### Results for crystals that contain bismuth: minimum direct gaps

This table contains minimum direct gaps of 10 crystals that contain bismuth. The values come from revPBE calculations run in Quantum ESPRESSO. The crystal structures were relaxed with PBE beforehand. The column for mean atomic mass is computed from the formula alone.

```
crystal,mean atomic mass (u),minimum direct gap (eV)
Bi4PClO4 (C2/m),96.6,0.522
TaPb2BiO6 (Fm-3m),90.0,1.136
NaBiS2 (R-3m),74.0,1.704
TaPb2BiO6 (Amm2),90.0,2.129
LaAl2BiO6 (I-42m),49.8,2.639
La2InBiO6 (P-6m2),69.8,2.733
La2AlBiO6 (P-6m2),61.0,2.938
RbBiF6 (R-3),51.1,2.965
LaScBi2O6 (R3),69.8,3.223
ScBiO3 (R3c),60.4,3.298
```

ScBiO3 has the largest minimum direct gap, at 3.298 eV. Bi4PClO4 has the smallest, at 0.522 eV. Crystals with a larger minimum direct gap tend to have a lower mean atomic mass.

LaScBi2O6 and LaAl2BiO6 do not follow this tendency. LaScBi2O6 has the larger minimum direct gap (3.223 eV against 2.639 eV), but its mean atomic mass is higher (69.8 u against 49.8 u). Of the crystals listed, 4 contain lanthanum. Their mean minimum direct gap is 2.883 eV, against 1.959 eV for the others.